The following table summarises calculated Fermi velocity and maximum atomic spin moment for 8 crystals that contain silicon, obtained with r2SCAN in GPAW. The crystal structures used here had been relaxed beforehand with PBEsol. Of the quantities in the table, the mean atomic mass is the one that follows from the formula rather than from a calculation.

```
crystal     structure  mean atomic mass (u)  mean Fermi velocity (×10⁵ m/s)  max. spin moment of an atom (μB)
HfCoSi   half-Heusler                  88.5                           2.307                             0.576
Fe2ReSi       Heusler                  81.5                           3.156                             1.384
CoRuSi   half-Heusler                  62.7                           4.723                             1.301
CoMoSi   half-Heusler                  61.0                           1.997                             0.490
MnNi2Si       Heusler                  50.1                           5.085                             3.529
Fe3Si           Fm-3m                  48.9                           4.243                             2.607
CoSi             Pmmn                  43.5                           4.293                             0.620
FeSi        rock salt                  42.0                           4.585                             2.114
```

The maximum atomic spin moment ranges from 0.490 μB for CoMoSi to 3.529 μB for MnNi2Si. Sorting the crystals by Fermi velocity reveals a general tendency for the maximum atomic spin moment to be larger where the Fermi velocity is higher. A counterexample is provided by CoRuSi, whose Fermi velocity of 4.723 ×10⁵ m/s is higher than the 4.243 ×10⁵ m/s of Fe3Si, while its maximum atomic spin moment of 1.301 μB is smaller than that of Fe3Si, which is 2.607 μB. Another such case concerns CoSi and Fe2ReSi. Of the two, CoSi has the higher Fermi velocity, 4.293 ×10⁵ m/s as opposed to 3.156 ×10⁵ m/s. Even so, its maximum atomic spin moment is smaller, with 0.620 μB for CoSi and 1.384 μB for Fe2ReSi. For Fe3Si and CoSi, the Fermi velocity takes almost the same value (4.243 ×10⁵ m/s and 4.293 ×10⁵ m/s), whereas the maximum atomic spin moment clearly does not (2.607 μB and 0.620 μB).